**The maximum zone-centre phonon frequency without LO shift, volume per atom, elastic constant C12 and Debye temperature of crystals that contain tin from calculation**

We calculated the maximum zone-centre phonon frequency without LO shift, volume per atom, elastic constant C12 and Debye temperature of 10 crystals that contain tin with SevenNet-l3i5 in SevenNet 0.13.0. The table collects the results.

| crystal | max. phonon at Γ, no LO shift (cm⁻¹) | volume per atom (Å³) | C12 (GPa) | elastic Debye temperature (K) |
|---|---|---|---|---|
| CuAuSnBi (P3m1) | 150.77 | 22.8 | 67 | 145.38 |
| ZnCdNiSn (P3m1) | 243.84 | 19.6 | 46 | 178.14 |
| Sn3Te2S (P-3m1) | 173.18 | 29.8 | 27 | 203.65 |
| La2HgSnO6 (R-3) | 565.84 | 15.7 | 113 | 205.99 |
| Si7Sn9 (P3m1) | 395.33 | 28.7 | 38 | 217.69 |
| Ni2AgSn2 (P3m1) | 216.64 | 17.4 | 91 | 230.09 |
| Si7Sn5 (P3m1) | 410.76 | 26.4 | 38 | 281.72 |
| In2CdSnO6 (P-6m2) | 640.48 | 14.3 | 150 | 283.90 |
| CaZnSn2O6 (R3) | 595.14 | 12.9 | 113 | 394.22 |
| Sr2HfSnO6 (P4/m) | 744.76 | 13.9 | 94 | 499.54 |

The elastic constant C12 ranges from 27 GPa for Sn3Te2S to 150 GPa for In2CdSnO6. In general, the elastic constant C12 is lower for crystals whose volume per atom is larger. Compared with Sr2HfSnO6, La2HgSnO6 has the larger volume per atom (15.7 Å³ against 13.9 Å³), yet its elastic constant C12 is higher, at 113 GPa against 94 GPa. For the 4 crystals that contain oxygen, the mean elastic constant C12 is 118 GPa, compared with 51 GPa for the rest.